The table below lists density of states near the Fermi level and distance to the site's neighbours for 6 point defects in crystals that contain titanium, all calculated with PBEsol in the unnamed plane-wave code.

```
crystal  crystal structure                      defect  DOS within 0.4 eV of the Fermi level (states/eV per atom)  mean distance to neighbours (Å)
TiB2                P6/mmm                    4.17% Nb                                                       0.15                           2.3862
ZrTiN2                  C2  Fe-doped, cell of 32 atoms                                                       0.38                           2.2088
Hf2TiN3             P2_1/m   C-doped, cell of 24 atoms                                                       0.35                           2.2169
Ti                     hcp  Cd-doped, cell of 36 atoms                                                       1.27                           2.8974
TiAl3               I4/mmm  Ta-doped, cell of 36 atoms                                                       0.42                           2.8202
TiSi2               P6_222  Zr-doped, cell of 27 atoms                                                       0.42                           2.7264
```

For density of states near the Fermi level, the range runs from 0.15 states/eV per atom for TiB2 with 4.17% Nb up to 1.27 states/eV per atom for Cd-doped Ti. Sorting by distance to the site's neighbours mostly sorts by density of states near the Fermi level as well: crystals with a larger distance to the site's neighbours generally show a higher density of states near the Fermi level. Compare TiB2 with 4.17% Nb with Fe-doped ZrTiN2: TiB2 with 4.17% Nb has the larger distance to the site's neighbours, 2.3862 Å against 2.2088 Å, and still its density of states near the Fermi level is lower, 0.15 states/eV per atom against 0.38 states/eV per atom.